**Computed Fermi velocity and lattice parameter a of crystals of space group F-43m that contain tin**

For 12 crystals of space group F-43m that contain tin, the Fermi velocity and lattice parameter a were computed with PBE in VASP. The table shows them. The mean atomic mass column comes from the formula, not from the calculations.

```
crystal   mean Fermi velocity (×10⁵ m/s)   a (Å)  mean atomic mass (u)
NiCuPdSn                           7.040  6.1834                  86.8
MnAlCoSn                           2.875  6.2440                  64.9
Cu2AuSn                           10.324  6.4251                 110.7
CuAgPdSn                           9.779  6.4528                  99.1
CuAuPtSn                           8.656  6.4709                 143.6
InAuPtSn                           8.585  6.8720                 156.4
Ni2CuSn                            5.978  6.0046                  74.9
Sc2AgSn                            1.418  7.0507                  79.1
Au2PdSn                            8.933  6.6648                 154.8
Ni2PdSn                            5.026  6.1315                  85.6
NiCu2Sn                            8.467  6.0706                  76.1
NiCuAgSn                           8.023  6.2758                  87.2
```

On the whole, the Fermi velocity is higher where the mean atomic mass is higher. Not every pair follows the tendency. InAuPtSn has a higher mean atomic mass than Cu2AuSn (156.4 u against 110.7 u), yet its Fermi velocity of 8.585 ×10⁵ m/s is lower than the 10.324 ×10⁵ m/s of Cu2AuSn. Of the crystals in the table, Cu2AuSn has the highest Fermi velocity, 10.324 ×10⁵ m/s, and Sc2AgSn the lowest Fermi velocity, 1.418 ×10⁵ m/s. The 4 crystals that contain gold have a mean Fermi velocity of 9.125 ×10⁵ m/s. For the others the mean is 6.076 ×10⁵ m/s.